**Computed formation energy, volume per atom and lattice parameter c of selected crystals of space group P4_2/n that contain boron**

The table lists the formation energy, volume per atom and lattice parameter c of 14 crystals of space group P4_2/n that contain boron, calculated with PBE in VASP.

| crystal | formation energy (eV/atom) | volume per atom (Å³) | c (Å) |
|---|---|---|---|
| YFe4B4 | -0.489 | 10.22 | 3.816 |
| CaFe4B4 | -0.366 | 10.30 | 3.841 |
| SmCo4B4 | -0.489 | 10.37 | 3.798 |
| ErNi4B4 | -0.412 | 10.41 | 3.802 |
| NdCo4B4 | -0.465 | 10.49 | 3.795 |
| NdFe4B4 | -0.437 | 10.51 | 3.803 |
| TbNi4B4 | -0.415 | 10.53 | 3.779 |
| PrCo4B4 | -0.448 | 10.57 | 3.793 |
| PrFe4B4 | -0.421 | 10.58 | 3.802 |
| LaFe4B4 | -0.421 | 10.68 | 3.805 |
| LaCo4B4 | -0.447 | 10.68 | 3.797 |
| SmNi4B4 | -0.404 | 10.69 | 3.753 |
| NdNi4B4 | -0.391 | 10.82 | 3.734 |
| LaNi4B4 | -0.383 | 11.03 | 3.690 |

Crystals with a larger lattice parameter c tend to have a smaller volume per atom. LaFe4B4 deviates from this trend: its lattice parameter c (3.805 Å) exceeds that of NdCo4B4 (3.795 Å), yet its volume per atom (10.68 Å³) is larger than that of NdCo4B4 (10.49 Å³). The volume per atom averages 10.80 Å³ over the 3 entries that contain lanthanum and 10.50 Å³ over all other entries.